The 10 crystals of space group Cm in the table below were treated with PBEsol in VASP 6.6.1, and their calculated mean nearest-neighbour distance and density are listed. It should be borne in mind that the mean atomic mass is determined by the formula and not by the calculations. These calculations cannot establish whether every crystal considered here can actually be synthesised. Some are known only as hypothetical structures.

```
crystal      mean nearest-neighbour distance (Å)  mean atomic mass (u)  density (g/cm³)
Ta3NbV2AsP5                                 2.46                  80.6              9.0
Ga2In2Sb3As                                 2.60                 101.2              5.6
BaSr3Cu4O8                                  2.03                  48.9              5.6
B6AsP5                                      1.96                  24.6              3.4
In4Sb3P                                     2.69                 106.9              5.5
TaNb2VP4                                    2.45                  67.7              7.5
Al5GaSb6                                    2.66                  77.9              4.4
Si3C                                        2.04                  24.1              2.8
Cu2HgPbSeS3                                 2.36                  88.8              6.6
TaSi2C3                                     1.80                  45.5              6.2
```

At 2.69 Å, the mean nearest-neighbour distance of In4Sb3P is the largest in the set. The smallest value, 1.80 Å, belongs to TaSi2C3. A higher mean atomic mass is, on the whole, accompanied by a larger mean nearest-neighbour distance. Cu2HgPbSeS3 and Al5GaSb6 depart from this pattern: with 88.8 u against 77.9 u, Cu2HgPbSeS3 has the higher mean atomic mass, yet its mean nearest-neighbour distance of 2.36 Å is smaller than the 2.66 Å found for Al5GaSb6.